**Densities of states near the Fermi level for crystals that contain niobium**

We calculated the densities of states near the Fermi level of 10 crystals that contain niobium with revTPSS, using VASP, and the results are listed below. Before running these calculations, we relaxed all structures with PBE. The mean atomic mass in the table is not a calculated result. It follows directly from the formula.

```
crystal     structure  mean atomic mass (u)  DOS within 0.2 eV of the Fermi level (states/eV per atom)
K2TaNbS6         Pmm2                  54.4                                                      0.127
NbSi4C5         I-4m2                  26.5                                                      0.258
Sr2HfNbO6      P4/mmm                  54.3                                                      0.272
ZrNbCN            R3m                  52.5                                                      0.333
Ta3NbC4          Cmmm                  85.5                                                      0.333
TiNbAl2Cu4     P4/mmm                  56.1                                                      0.494
ZrNb3Si4           Pm                  60.3                                                      0.550
HfNbO4          P-4m2                  55.9                                                      0.652
NbAl4Mo          F222                  49.5                                                      0.825
TiNbAl2Ni4     P4/mmm                  53.7                                                      0.848
```

Knowing the mean atomic mass of one of these crystals tells you little about its density of states near the Fermi level.